# Crystals of space group C2/m that contain platinum: calculated density, Young's modulus and longitudinal speed of sound

For each of 15 crystals of space group C2/m that contain platinum, the density, Young's modulus and longitudinal speed of sound were calculated using PET-OMat-S as implemented in UPET 0.3.1, and the results are collected in the following table.

| crystal | density (g/cm³) | Young's modulus (GPa) | longitudinal speed of sound (km/s) |
|---|---|---|---|
| Al3NiPtRu | 9.0 | 185.06 | 5.50 |
| CoNi2Pt | 12.7 | 241.44 | 4.91 |
| Al5Co2Pt3 | 10.3 | 156.15 | 4.91 |
| Al2PtRh | 9.9 | 146.85 | 4.85 |
| Al2Cu2Pt | 9.2 | 128.15 | 4.78 |
| Co2Ni4Pt3 | 13.8 | 230.89 | 4.75 |
| ZnNi3Pt2 | 13.5 | 184.31 | 4.63 |
| Fe3NiPt2 | 12.9 | 195.97 | 4.63 |
| TaPt5 | 20.2 | 249.40 | 4.28 |
| FeCo2Pt3 | 15.4 | 233.48 | 4.19 |
| FeCo6Pt7 | 15.5 | 235.97 | 4.14 |
| Pd3Pt2 | 15.3 | 115.16 | 4.04 |
| ZrPt2SnS8 | 5.3 | 58.54 | 3.62 |
| Na4PdPtAs4 | 5.0 | 32.32 | 3.00 |
| HgPdPtTe3 | 9.6 | 49.22 | 2.79 |

Across the table, the Young's modulus is highest for TaPt5 (249.40 GPa) and lowest for Na4PdPtAs4 (32.32 GPa). There is a broad tendency for the density to increase with the Young's modulus: entries with a higher Young's modulus mostly show a higher density. Al3NiPtRu and Pd3Pt2 depart from this trend: Al3NiPtRu has the higher Young's modulus (185.06 GPa against 115.16 GPa), yet its density is lower (9.0 g/cm³ against 15.3 g/cm³). The 3 crystals that contain palladium have a mean Young's modulus of 65.57 GPa, compared with 187.18 GPa for the remainder.

Calculations of this kind do not show whether all of these crystals can be made, and some of them exist only on paper.